Listed below are the volume per atom and density of 8 crystals that contain aluminium. The values were calculated with the unnamed code at the PBE level. The mean atomic mass is not a calculated result but follows directly from the chemical formula.

| crystal | structure | mean atomic mass (u) | volume per atom (Å³) | density (g/cm³) |
|---|---|---|---|---|
| ZrTiAl2O7 | P1 | 28 | 10.38 | 4.434 |
| AlCu5 | P-3m1 | 57 | 12.54 | 7.605 |
| TiAl | WC type | 37 | 16.71 | 3.719 |
| Al2Au | antifluorite | 84 | 18.55 | 7.488 |
| AlIn2N3 | P-6m2 | 50 | 19.61 | 4.214 |
| AlInAsP3 | P4/mmm | 52 | 23.48 | 3.650 |
| Rb5AlO4 | P-43m | 52 | 33.39 | 2.578 |
| Al2Cl2F | P6/mmm | 29 | 35.62 | 1.341 |

A broad inverse correlation between density and volume per atom is observed, with a higher density mostly going together with a smaller volume per atom. This tendency is not followed by AlCu5 and ZrTiAl2O7. Although the density of AlCu5 is higher (7.605 g/cm³ against 4.434 g/cm³), its volume per atom of 12.54 Å³ is larger than the 10.38 Å³ of ZrTiAl2O7. The higher density of AlCu5 compared with ZrTiAl2O7, despite its larger volume per atom, is accounted for by its mean atomic mass, which is 57 u against 28 u. Volumes obtained with PBE are usually slightly larger than measured ones, so that densities come out slightly too low.